The formation energy and effective electron mass shown below for 9 crystals that contain tin were calculated with TPSS, with every run done in VASP 6.6.1.

```
crystal                    formation energy (eV/atom)  electron mass (mₑ)
ScTaSn2O6 (Fm-3m)                              -2.307               0.245
Y4HfTi2SnO14 (C2/m)                            -3.283               1.640
SiGe2SnO8 (Imm2)                               -1.914               0.235
Y4Hf2TiSnO14 (C2/m)                            -3.338               1.656
ZnSnO3 (R3c)                                   -1.643               0.186
MgSnAsP (I2_12_12_1)                           -0.360               0.100
Ba3Ti2SnO9 (Amm2)                              -2.900               1.072
SnPbO3 (cubic perovskite)                      -1.428               0.244
SrSnO3 (cubic perovskite)                      -2.269               0.196
```

The formation energy ranges from -3.338 eV/atom for Y4Hf2TiSnO14 to -0.360 eV/atom for MgSnAsP. There is a general trend for the formation energy to fall as the effective electron mass rises, although it does not hold for every crystal. Compare SnPbO3 and SrSnO3. The effective electron mass of SnPbO3 (0.244 mₑ) is larger than that of SrSnO3 (0.196 mₑ), but the formation energy of SnPbO3 (-1.428 eV/atom) is higher than that of SrSnO3 (-2.269 eV/atom).